**Point defects in crystals that contain hafnium: distance to the site's neighbours and change in volume per atom**

The table below lists distance to the site's neighbours and change in volume per atom for 12 point defects in crystals that contain hafnium, all calculated with MACE-MPA-0 in MACE.

| crystal | crystal structure | defect | mean distance to neighbours (Å) | change in volume (%) |
|---|---|---|---|---|
| HfSiO4 | I4_1/amd | 25% Na | 2.369 | 4.274 |
| Hf4N3 | I4/mmm | 6.67% P | 2.436 | 2.677 |
| Zr2HfTiN4 | P2/m | Pb-doped, cell of 32 atoms | 2.402 | 2.237 |
| HfSnO4 | Cmmm | In-doped, +3% biaxial strain in the (001) plane, cell of 24 atoms | 2.200 | 0.868 |
| Hf2Ti2CN3 | P4/mmm | O-doped, cell of 32 atoms | 2.332 | 0.582 |
| Hf3Ge2 | P4/mbm | 16.7% Zr | 2.799 | 0.580 |
| ZrHfS3O | Amm2 | N-doped, cell of 24 atoms | 2.065 | 0.490 |
| HfAl2 | P6_3/mmc | Sc-doped, cell of 36 atoms | 3.148 | 0.406 |
| HfTaNb2C4 | Cmmm | 6.25% O | 2.348 | 0.152 |
| Zr4Hf3C2N5 | I4mm | 10% O | 2.332 | -0.028 |
| Hf5Si3 | P6_3/mcm | 5% Nb | 3.143 | -0.570 |
| HfO2 | P2_1/c | 12.5% Ta | 2.091 | -0.942 |

The distance to the site's neighbours ranges from 2.065 Å for N-doped ZrHfS3O to 3.148 Å for Sc-doped HfAl2. Sorting the table by distance to the site's neighbours does not bring the changes in volume per atom into any clear order. HfSiO4 with 25% Na and O-doped Hf2Ti2CN3 have nearly the same distance to the site's neighbours, 2.369 Å and 2.332 Å, but clearly different changes in volume per atom, 4.274 % and 0.582 %.